Using PBEsol in the unnamed code, we computed the distance to the site's neighbours, substitution energy and density of states near the Fermi level of 12 zirconium-doped crystals. The table summarizes these results.

```
crystal   crystal structure                      defect  mean distance to neighbours (Å)  substitution energy (eV)  DOS within 0.4 eV of the Fermi level (states/eV per atom)
Pd                      fcc  Zr-doped, cell of 27 atoms                            2.746                    -4.072                                                        1.4
Ti                      hcp  Zr-doped, cell of 36 atoms                            2.927                     0.218                                                        1.2
Ti3Mn8Al               P3m1  Zr-doped, cell of 36 atoms                            2.815                     0.357                                                        1.1
TaCo3            Cu3Au type  Zr-doped, cell of 32 atoms                            2.580                     0.403                                                        1.1
FeNi3            Cu3Au type  Zr-doped, cell of 32 atoms                            2.564                    -0.871                                                        0.8
Ru                      hcp  Zr-doped, cell of 36 atoms                            2.727                    -0.136                                                        0.8
RuO2               P4_2/mnm  Zr-doped, cell of 24 atoms                            2.071                    -5.886                                                        0.6
TiAl3            Cu3Au type  Zr-doped, cell of 32 atoms                            2.843                    -0.305                                                        0.5
NbWMo                  P3m1  Zr-doped, cell of 27 atoms                            2.790                     0.443                                                        0.5
ThOs2B2                Fddd  Zr-doped, cell of 30 atoms                            2.951                     1.185                                                        0.4
NbB2                 P6/mmm  Zr-doped, cell of 24 atoms                            2.455                    -0.868                                                        0.3
Ta2NbN3               P-62c  Zr-doped, cell of 36 atoms                            2.211                    -1.213                                                        0.1
```

At 2.951 Å, Zr-doped ThOs2B2 shows the largest distance to the site's neighbours of the set. Zr-doped RuO2 shows the smallest, with 2.071 Å. In most cases, the crystals with a larger distance to the site's neighbours also have a higher substitution energy.

Compare Zr-doped TiAl3 with Zr-doped TaCo3. The distance to the site's neighbours is larger for Zr-doped TiAl3 (2.843 Å against 2.580 Å). The substitution energy is lower for Zr-doped TiAl3 (-0.305 eV against 0.403 eV). With distances to the site's neighbours of 2.746 Å and 2.727 Å, Zr-doped Pd and Zr-doped Ru are almost equal in distance to the site's neighbours. Their substitution energies, -4.072 eV and -0.136 eV, are well apart.